### Formation energy and density of states near the Fermi level of crystals of space group Fmm2

This table contains calculated values of formation energy and density of states near the Fermi level for 12 crystals of space group Fmm2. The calculations used PBEsol and were carried out in VASP.

| crystal | formation energy (eV/atom) | DOS within 0.2 eV of the Fermi level (states/eV per atom) |
|---|---|---|
| Al4P2TeSe | -0.1426 | 0.3 |
| TiWMoSi6 | -0.5329 | 0.3 |
| Al3InAg2 | 0.0168 | 0.4 |
| In2AgSn2 | 0.0466 | 0.5 |
| NbWMo3 | -0.0510 | 0.5 |
| TiTa3Si2 | -0.6505 | 0.6 |
| Nb3W2Mo2 | -0.0341 | 0.6 |
| Ti3MoSi2 | -0.6900 | 0.8 |
| TiAlW | -0.1645 | 0.8 |
| Ta3Co2Mo | -0.2127 | 0.9 |
| MnFe3B2 | -0.3813 | 1.0 |
| PtRh7 | 0.0430 | 1.7 |

No clear relation between formation energy and density of states near the Fermi level is seen in this table.